Debye temperature and maximum zone-centre phonon frequency without LO shift computed for crystals that contain cadmium

This table lists the Debye temperature and maximum zone-centre phonon frequency without LO shift of 13 crystals that contain cadmium, calculated with MACE-MPA-0 in MACE.

```
crystal       structure  elastic Debye temperature (K)  max. phonon at Γ, no LO shift (cm⁻¹)
SrLi8CdB4O12       P2/m                         491.03                                  1307
CdGeN2              R3m                         343.61                                   737
VInCd2O6           C2/m                         450.41                                   716
Mg2Zn3CdO6           Cm                         382.58                                   568
CdPdO2             Pmna                         284.10                                   540
CsLuCdS3           Cmcm                         185.82                                   301
Mg2Cd4Se3S3        P3m1                         211.45                                   299
La2CdS4          spinel                         211.52                                   293
Mg2ZnCdSe4         R-3m                         273.34                                   281
Cd4HgS5             R3m                         189.66                                   273
MgCdHg8Se10        P3m1                         146.61                                   257
Nb2Cd3As4         P-43m                         191.46                                   169
Nb2Cd3Bi4         P-43m                         107.86                                   137
```

The Debye temperature ranges from 107.86 K for Nb2Cd3Bi4 to 491.03 K for SrLi8CdB4O12. As a tendency, the maximum zone-centre phonon frequency without LO shift is higher for crystals whose Debye temperature is higher. Mg2ZnCdSe4 and CsLuCdS3 run against the tendency: with a Debye temperature of 273.34 K against 185.82 K, Mg2ZnCdSe4 has the higher Debye temperature, whereas its maximum zone-centre phonon frequency without LO shift, 281 cm⁻¹ against 301 cm⁻¹, is lower. Separating the 4 crystals that contain oxygen from the others gives mean values of the Debye temperature of 402.03 K and 206.81 K, respectively.